# Maximum zone-centre phonon frequency without LO shift, density and mean nearest-neighbour distance for a set of crystals that contain silicon

This table gives maximum zone-centre phonon frequency without LO shift, density and mean nearest-neighbour distance for 16 crystals that contain silicon. None of these values are measured. They come from PBEsol calculations carried out in VASP.

```
crystal	max. phonon at Γ, no LO shift (cm⁻¹)	density (g/cm³)	mean nearest-neighbour distance (Å)
Si7SnC8 (R3m)	941.76	3.9	1.893
ZnSiN2 (Pna2_1)	923.08	4.9	1.815
Ni2SiGe (Pmm2)	366.27	7.5	2.341
NbSi2C3 (P3m1)	778.62	4.4	1.929
NaSr2SiI (P4mm)	278.63	2.8	3.018
Ti2SiSnO8 (Pmmm)	857.04	5.0	1.902
PdIrSi2 (Pmc2_1)	428.13	10.3	2.412
SiO2 (P3_221)	1140.45	2.6	1.621
CoNiRu2Si4 (Cmmm)	366.20	7.7	2.464
BePt2Si (Heusler)	310.55	14.0	2.546
NbSiC (P4/nmm)	694.72	6.2	1.970
Si7Pb (Amm2)	484.96	3.8	2.384
LaSi2 (I4_1/amd)	413.78	5.1	2.604
Si7C (Pmm2)	697.72	2.5	2.132
Si5Sn2Pb (P-42m)	421.19	4.8	2.478
VMoSiC (P3m1)	652.47	6.6	2.224
```

Crystals with a larger mean nearest-neighbour distance mostly have a lower maximum zone-centre phonon frequency without LO shift, though this is a tendency and not a strict rule. The trend does not hold for PdIrSi2 and Ni2SiGe. The mean nearest-neighbour distance is 2.412 Å for PdIrSi2 and 2.341 Å for Ni2SiGe, while the maximum zone-centre phonon frequency without LO shift is 428.13 cm⁻¹ and 366.27 cm⁻¹ respectively, so the maximum zone-centre phonon frequency without LO shift of PdIrSi2 is higher. The same kind of deviation appears when LaSi2 is compared with CoNiRu2Si4. The mean nearest-neighbour distance is larger for LaSi2 than for CoNiRu2Si4, at 2.604 Å and 2.464 Å respectively, whereas the maximum zone-centre phonon frequency without LO shift is higher for LaSi2 than for CoNiRu2Si4, at 413.78 cm⁻¹ against 366.20 cm⁻¹.